### Computed densities of states near the Fermi level of crystals of space group R-3m

Below are 16 crystals of space group R-3m. Their densities of states near the Fermi level come from calculations with PBE, run in CP2K. The crystal structures were relaxed beforehand with PBEsol, a different method from the one used for these values. Unlike the other columns, the mean atomic mass was not computed. It is simply read off from the formula.

```
crystal   mean atomic mass (u)  DOS within 0.2 eV of the Fermi level (states/eV per atom)
TiMoC2                    42.0                                                      0.325
Mg6BiAs3                  58.0                                                      0.164
HfTi4N5                   44.0                                                      0.418
ZrHfC2                    73.4                                                      0.145
ScTaC2                    62.5                                                      0.141
TiNiSi4                   36.5                                                      0.343
HfNiSi4                   58.3                                                      0.327
ZrNiSi4                   43.7                                                      0.267
Hf3Ti2N5                  70.1                                                      0.325
Cu5Ru                     69.8                                                      0.995
TiWN2                     64.9                                                      0.515
ZnCu6                     63.8                                                      0.282
AgMo                     101.9                                                      0.742
Ti5CN4                    30.7                                                      0.382
Mg5TeS4                   37.7                                                      0.038
Nb5C2N3                   53.1                                                      0.428
```

The highest density of states near the Fermi level in this set belongs to Cu5Ru, and the lowest density of states near the Fermi level belongs to Mg5TeS4. Their values are 0.995 states/eV per atom and 0.038 states/eV per atom. Put the mean atomic mass column next to the density of states near the Fermi level column and no pattern appears. In this set there is no clear link between them. The mean atomic mass alone does not fix the density of states near the Fermi level. Hf3Ti2N5 and Cu5Ru have a similar mean atomic mass, 70.1 u and 69.8 u, and still a clearly different density of states near the Fermi level, 0.325 states/eV per atom and 0.995 states/eV per atom. The density of states near the Fermi level has no steady direction along TiNiSi4 0.343 states/eV per atom, ZrNiSi4 0.267 states/eV per atom, HfNiSi4 0.327 states/eV per atom, even though each step only replaces one element by the next one down its group.